Maximum atomic spin moment and gap between filled and empty levels of point defects in crystals that contain oxygen

The maximum atomic spin moment and gap between filled and empty levels tabulated here were calculated for 8 point defects in crystals that contain oxygen. The calculations used PBE and were run in VASP 6.6.1. The geometries used here are not relaxed with the same method as the properties. They come from an earlier relaxation with r2SCAN.

| crystal | crystal structure | defect | max. spin moment of an atom (μB) | gap between filled and empty levels (eV) |
|---|---|---|---|---|
| KNa2AsO4 | I-42m | Si-doped, cell of 32 atoms | 0.200 | 0.000 |
| Zn2CdO3 | P6_3mc | As-doped, cell of 36 atoms | 0.298 | 0.000 |
| Sr2ZnMoO6 | I4/m | Sr vacancy, cell of 29 atoms | 0.026 | 0.000 |
| LuYTa2O8 | C2 | far pair of N dopants, cell of 24 atoms | 0.469 | 0.024 |
| ScTaSi2O8 | I-4m2 | Sb-doped, cell of 36 atoms | 0.187 | 0.127 |
| AlBO3 | R-3c | Sn-doped, cell of 40 atoms | 0.430 | 0.292 |
| Zr2HfTiO8 | I-4 | Hf vacancy, cell of 47 atoms | 0.591 | 0.343 |
| Al2CoO4 | spinel | O vacancy, cell of 55 atoms | 2.528 | 0.783 |

There is a general tendency for the maximum atomic spin moment to be larger where the gap between filled and empty levels is larger, although the pattern is not strict. An exception is Sb-doped ScTaSi2O8 compared with As-doped Zn2CdO3: although the gap between filled and empty levels of Sb-doped ScTaSi2O8 is larger (0.127 eV against 0.000 eV), its maximum atomic spin moment is smaller (0.187 μB against 0.298 μB). The largest maximum atomic spin moment in the table belongs to the O vacancy in Al2CoO4 (2.528 μB). The smallest maximum atomic spin moment belongs to the Sr vacancy in Sr2ZnMoO6 (0.026 μB).